We calculated minimum direct gaps for 11 crystals that contain calcium. The method was PBEsol. The program was GPAW 26.7.0. The results are listed below. The mean atomic mass is not a result of the calculations. It follows from the formula.

| crystal | mean atomic mass (u) | minimum direct gap (eV) |
|---|---|---|
| CaLi6Cl8 (Fm-3m) | 24 | 5.94 |
| CaF2 (Pnnm) | 26 | 6.81 |
| Ca2HfSnO6 (Pmm2) | 47 | 3.24 |
| CaHfO2F2 (R3m) | 48 | 4.62 |
| Ca2HfPbO6 (P4/mmm) | 56 | 1.67 |
| K2Ca2SbAs (P4mm) | 59 | 1.52 |
| CaHf2SnO6 (P4/mmm) | 61 | 2.77 |
| CaLi3GaTe4 (P-43m) | 71 | 0.61 |
| CaZnAsI (Pmm2) | 77 | 1.55 |
| Ca2SbI (P3m1) | 82 | 1.89 |
| Ca2AuAs (Heusler) | 88 | 0.16 |

Where the mean atomic mass is higher, the minimum direct gap is usually smaller. Ca2SbI and K2Ca2SbAs are one exception to this. The mean atomic mass of Ca2SbI is higher (82 u against 59 u). Its minimum direct gap is larger (1.89 eV against 1.52 eV). The 3 crystals that contain arsenic have a mean minimum direct gap of 1.08 eV. The others have a mean of 3.44 eV. The minimum direct gap ranges from 0.16 eV for Ca2AuAs to 6.81 eV for CaF2.